**Crystals of space group P312: calculated volume per atom and density**

This table reports calculated volume per atom and density for 8 crystals of space group P312. The calculations used HSE06 in VASP 6.6.1. The column for mean atomic mass is derived from the formula and does not depend on the calculations.

```
crystal,volume per atom (Å³),density (g/cm³),mean atomic mass (u)
SnSiO4,19.6,2.98,35.1
BaNaVF6,16.6,3.62,36.1
SrGeTeO6,13.5,5.25,42.6
GaBiSO6,11.2,6.71,45.2
GaBiSeO6,12.0,6.99,50.4
GaBiTeO6,12.8,7.23,55.8
GaWBiO6,12.7,8.10,62.1
SrBiAsS6,25.6,4.06,62.7
```

Crystals with a larger volume per atom tend to have a lower density. The tendency does not hold for GaBiTeO6 relative to GaBiSO6: with 12.8 Å³ against 11.2 Å³, GaBiTeO6 has the larger volume per atom, but its density of 7.23 g/cm³ is higher than that of GaBiSO6, 6.71 g/cm³. The mean atomic mass is 55.8 u for GaBiTeO6 and 45.2 u for GaBiSO6. This difference outweighs the larger volume per atom of GaBiTeO6, which is why GaBiTeO6 is the denser crystal. The smallest volume per atom in the table is that of GaBiSO6 (11.2 Å³), and the largest volume per atom is that of SrBiAsS6 (25.6 Å³). Along GaBiSO6 11.2 Å³, GaBiSeO6 12.0 Å³, GaBiTeO6 12.8 Å³, where one element descends its group in the periodic table, every step raises the volume per atom. The 4 crystals that contain gallium have a mean volume per atom of 12.2 Å³, the others one of 18.8 Å³.